Calculations with PBEsol in the unnamed plane-wave code have given us the mean nearest-neighbour distance, surface energy and work function of 7 films with (110) faces, which are set out in the table below.

| crystal | crystal structure | film | mean nearest-neighbour distance (Å) | surface energy (J/m²) | work function (eV) |
|---|---|---|---|---|---|
| WO2(110) | P4_2/mnm | 10.5 Å | 1.9415 | 1.88 | 4.9 |
| BeNi(110) | CsCl type | 9.1 Å | 2.2147 | 2.61 | 5.2 |
| Al2NiRu(110) | P4/mmm | 10.5 Å | 2.4872 | 2.21 | 4.9 |
| CuPd(110) | CsCl type | 14.7 Å | 2.5538 | 1.76 | 5.2 |
| Au(110) | fcc | 4.3 Å | 2.7925 | 1.29 | 5.2 |
| Li(110) | fcc | 6.1 Å | 2.9866 | 0.56 | 3.1 |
| MgSc(110) | CsCl type | 7.6 Å | 3.0299 | 1.17 | 3.9 |

In most cases, the crystals whose mean nearest-neighbour distance is larger are those whose surface energy is lower. Against this trend, BeNi(110) combines a larger mean nearest-neighbour distance than WO2(110) (2.2147 Å versus 1.9415 Å) with a surface energy that is higher (2.61 J/m² versus 1.88 J/m²).